The table lists the basal-plane lattice thermal conductivity at 300 K, minimum direct gap and formation energy of 18 crystals that contain arsenic, calculated with PBEsol in the unnamed plane-wave code.

| crystal | basal-plane lattice thermal conductivity at 300 K (W/(m K)) | minimum direct gap (eV) | formation energy (eV/atom) |
|---|---|---|---|
| Al2In3As5 (I-4m2) | 15 | 0.3 | -0.276 |
| ZnGeAs2 (I-42d) | 17 | 0.2 | -0.128 |
| Al2In3As5 (R3m) | 17 | 0.2 | -0.268 |
| AlIn4As2P3 (R3m) | 18 | 0.3 | -0.242 |
| AlGa2InAs4 (P3m1) | 19 | 0.2 | -0.286 |
| AlGaInAs3 (P3m1) | 19 | 0.2 | -0.292 |
| AlIn3As2P2 (R3m) | 21 | 0.4 | -0.261 |
| Al3Ga2InAs6 (P3m1) | 22 | 0.3 | -0.334 |
| Al7Sb6As (R3m) | 27 | 0.4 | -0.150 |
| Al6Sb2AsP3 (P3m1) | 28 | 0.6 | -0.337 |
| Al5InAs6 (P3m1) | 28 | 1.1 | -0.379 |
| AlGa5As2P4 (P3m1) | 29 | 0.9 | -0.238 |
| Ga7As6P (R3m) | 30 | 0.6 | -0.324 |
| GaAs (wurtzite) | 32 | 0.4 | -0.305 |
| Al6SbAs4P (P3m1) | 32 | 0.5 | -0.375 |
| AlGa3As2P2 (R3m) | 35 | 1.1 | -0.385 |
| Al6AsN5 (P31m) | 44 | 2.8 | -1.147 |
| B5SbAs3P (R3m) | 305 | 1.5 | 0.031 |

The table shows a tendency for the basal-plane lattice thermal conductivity at 300 K to increase with the minimum direct gap. Al5InAs6 breaks the pattern relative to GaAs. Its minimum direct gap is larger (1.1 eV against 0.4 eV), and still its basal-plane lattice thermal conductivity at 300 K is lower (28 W/(m K) against 32 W/(m K)). B5SbAs3P has the highest basal-plane lattice thermal conductivity at 300 K in the table, 305 W/(m K), and Al2In3As5 (I-4m2) the lowest, 15 W/(m K). The mean basal-plane lattice thermal conductivity at 300 K is 98 W/(m K) for the 4 crystals that contain antimony and 25 W/(m K) for all others.